What this table holds is the longitudinal speed of sound, band gap and Poisson's ratio of 20 crystals of space group P-43m. None of it is measured: every value comes from PBEsol calculations run in SIESTA.

```json
[
  {"crystal": "Cu4IBr3", "longitudinal speed of sound (km/s)": 3.396, "band gap (eV)": 1.003, "Poisson's ratio": 0.388},
  {"crystal": "Si4GeC3", "longitudinal speed of sound (km/s)": 9.236, "band gap (eV)": 0.000, "Poisson's ratio": 0.225},
  {"crystal": "Mg3Cd5Si4", "longitudinal speed of sound (km/s)": 4.703, "band gap (eV)": 0.000, "Poisson's ratio": 0.287},
  {"crystal": "In4SbAs3", "longitudinal speed of sound (km/s)": 3.878, "band gap (eV)": 0.000, "Poisson's ratio": 0.301},
  {"crystal": "Sn3As4", "longitudinal speed of sound (km/s)": 3.600, "band gap (eV)": 0.474, "Poisson's ratio": 0.272},
  {"crystal": "Si4Ge3C", "longitudinal speed of sound (km/s)": 6.847, "band gap (eV)": 0.000, "Poisson's ratio": 0.227},
  {"crystal": "Cu4I3Br", "longitudinal speed of sound (km/s)": 3.343, "band gap (eV)": 1.315, "Poisson's ratio": 0.366},
  {"crystal": "Ge3C5", "longitudinal speed of sound (km/s)": 9.116, "band gap (eV)": 1.220, "Poisson's ratio": 0.174},
  {"crystal": "Ge3Sn5", "longitudinal speed of sound (km/s)": 3.949, "band gap (eV)": 0.000, "Poisson's ratio": 0.264},
  {"crystal": "Li4Zn4SbP3", "longitudinal speed of sound (km/s)": 5.573, "band gap (eV)": 0.370, "Poisson's ratio": 0.226},
  {"crystal": "AlIn3P4", "longitudinal speed of sound (km/s)": 5.263, "band gap (eV)": 1.262, "Poisson's ratio": 0.288},
  {"crystal": "Si5Ge3", "longitudinal speed of sound (km/s)": 6.705, "band gap (eV)": 0.437, "Poisson's ratio": 0.217},
  {"crystal": "In4Sb3P", "longitudinal speed of sound (km/s)": 3.760, "band gap (eV)": 0.000, "Poisson's ratio": 0.296},
  {"crystal": "Al3InP4", "longitudinal speed of sound (km/s)": 6.656, "band gap (eV)": 1.629, "Poisson's ratio": 0.278},
  {"crystal": "Cu3PSe4", "longitudinal speed of sound (km/s)": 4.313, "band gap (eV)": 0.000, "Poisson's ratio": 0.383},
  {"crystal": "Cs4SnS4", "longitudinal speed of sound (km/s)": 2.542, "band gap (eV)": 2.182, "Poisson's ratio": 0.301},
  {"crystal": "ZnCd3S4", "longitudinal speed of sound (km/s)": 4.578, "band gap (eV)": 1.377, "Poisson's ratio": 0.373},
  {"crystal": "Li4Mg4BiAs3", "longitudinal speed of sound (km/s)": 4.944, "band gap (eV)": 0.727, "Poisson's ratio": 0.211},
  {"crystal": "Cu3AsSe4", "longitudinal speed of sound (km/s)": 4.196, "band gap (eV)": 0.000, "Poisson's ratio": 0.390},
  {"crystal": "Li4Zn4Sb3P", "longitudinal speed of sound (km/s)": 4.581, "band gap (eV)": 0.558, "Poisson's ratio": 0.262}
]
```

With longitudinal speeds of sound of 6.705 km/s and 6.656 km/s, Si5Ge3 and Al3InP4 are practically level, while their band gaps, 0.437 eV and 1.629 eV, differ clearly. As far as this table goes, the longitudinal speed of sound and the band gap have no clear connection. Averaged over the 4 crystals that contain silicon, the band gap is 0.109 eV. For the remaining ones it is 0.757 eV. The band gaps from PBEsol are usually on the small side compared with measured ones.